Calculated maximum gap near the Fermi level, change in volume per atom and distance to the site's neighbours of bismuth-doped crystals

For 9 bismuth-doped crystals, I calculated the maximum gap near the Fermi level, change in volume per atom and distance to the site's neighbours with PBE as implemented in Quantum ESPRESSO. The results are collected in the following table.

| crystal | crystal structure | defect | max. gap near the Fermi level (eV) | change in volume (%) | mean distance to neighbours (Å) |
|---|---|---|---|---|---|
| RbAu3Se2 | P-3m1 | Bi-doped, cell of 36 atoms | 1.280 | -0.5 | 2.737 |
| PbSe | rock salt | Bi-doped, cell of 32 atoms | 0.297 | -0.3 | 3.034 |
| SnS2 | Fd-3m | Bi-doped, cell of 24 atoms | 0.496 | 2.0 | 2.758 |
| Cd6SeS5 | P3m1 | Bi-doped, cell of 36 atoms | 1.106 | 2.3 | 2.819 |
| Sr4Se3S | R-3m | Bi-doped, cell of 32 atoms | 1.335 | 2.7 | 3.250 |
| TiSiC2 | R3m | Bi-doped, cell of 28 atoms | 1.322 | 2.8 | 2.247 |
| TiZnO3 | R-3 | Bi-doped, cell of 40 atoms | 1.593 | 3.3 | 2.247 |
| CdF2 | fluorite | Bi-doped, cell of 24 atoms | 3.101 | 4.4 | 2.374 |
| KMgF3 | cubic perovskite | Bi-doped, cell of 35 atoms | 4.770 | 8.8 | 2.374 |

As a rule, though with some exceptions, I find a larger change in volume per atom for crystals whose maximum gap near the Fermi level is larger. For Bi-doped RbAu3Se2 and Bi-doped SnS2, the trend is reversed: Bi-doped RbAu3Se2 has the larger maximum gap near the Fermi level of the two (1.280 eV and 0.496 eV), but the change in volume per atom of Bi-doped RbAu3Se2 (-0.5 %) is smaller than that of Bi-doped SnS2 (2.0 %). In this set, the maximum gap near the Fermi level is largest for Bi-doped KMgF3 and smallest for Bi-doped PbSe.